Here are 12 crystals of space group P4/mmm that contain cobalt. For each one the table gives the maximum zone-centre phonon frequency without LO shift, elastic constant C44 and density. These are calculated values, from PET-OMat-S runs in UPET.

| crystal | max. phonon at Γ, no LO shift (cm⁻¹) | C44 (GPa) | density (g/cm³) |
|---|---|---|---|
| CoPdSi4 | 365.0 | 48.06 | 5.357 |
| Lu2Al8Co | 373.0 | 64.52 | 5.401 |
| AlFe2Co | 355.5 | 96.82 | 6.896 |
| Mn3Co | 283.4 | 100.11 | 7.804 |
| Fe5Co3Pd2 | 268.1 | 103.32 | 8.928 |
| Fe9CoPt2 | 277.1 | 108.25 | 10.455 |
| Fe6CoPt | 277.8 | 108.50 | 9.910 |
| Fe5Co3Ni2 | 268.3 | 114.19 | 8.324 |
| MnFe3Co2 | 287.5 | 120.13 | 8.299 |
| Al4GaCo5 | 392.9 | 132.60 | 6.725 |
| TiNbCo6 | 269.7 | 150.36 | 8.727 |
| CoRu | 187.9 | 198.39 | 10.920 |

Of all the crystals here, Al4GaCo5 has the highest maximum zone-centre phonon frequency without LO shift: 392.9 cm⁻¹. At the other end sits CoRu, with 187.9 cm⁻¹. Crystals with a higher density tend to have a lower maximum zone-centre phonon frequency without LO shift. The rule is not strict. Fe6CoPt is an exception. Its density is higher than that of Fe5Co3Ni2 (9.910 g/cm³ against 8.324 g/cm³). Yet its maximum zone-centre phonon frequency without LO shift is higher: 277.8 cm⁻¹ against 268.3 cm⁻¹. The same happens with Fe9CoPt2 and Fe5Co3Pd2. Of the two, Fe9CoPt2 has the higher density: 10.455 g/cm³ as against 8.928 g/cm³. But the maximum zone-centre phonon frequency without LO shift of Fe9CoPt2 is higher than that of Fe5Co3Pd2, at 277.1 cm⁻¹ as against 268.1 cm⁻¹. For the 3 crystals that contain aluminium, the maximum zone-centre phonon frequency without LO shift averages 373.8 cm⁻¹. For all the others it averages 276.1 cm⁻¹.